Point defects in crystals that contain nitrogen compared by change in volume per atom and maximum gap near the Fermi level

We start from 7 point defects in crystals that contain nitrogen. For each of them the table gives the change in volume per atom and maximum gap near the Fermi level, calculated at the PBE level with VASP.

| crystal | crystal structure | defect | change in volume (%) | max. gap near the Fermi level (eV) |
|---|---|---|---|---|
| Mg2SiGeN4 | Pc | O-doped, cell of 32 atoms | 1.3 | 2.013 |
| Si5GeN8 | R-3m | Ga-doped, cell of 28 atoms | 2.1 | 1.906 |
| Si3N4 | P6_3/m | Bi-doped, cell of 28 atoms | 6.2 | 1.693 |
| Sc2GaN3 | P-3m1 | In-doped, cell of 24 atoms | 1.2 | 1.144 |
| InAlN2 | Cm | 11.1% Si | −0.2 | 0.971 |
| AlGa4InN6 | P3m1 | C-doped, cell of 48 atoms | 0.5 | 0.940 |
| Sc2AlN3 | C2/m | 6.25% Sr | 2.4 | 0.564 |

The change in volume per atom is largest for Bi-doped Si3N4, at 6.2 %, and smallest for InAlN2 with 11.1% Si, at −0.2 %. The maximum gap near the Fermi level does not follow the change in volume per atom in any recognisable way in this set.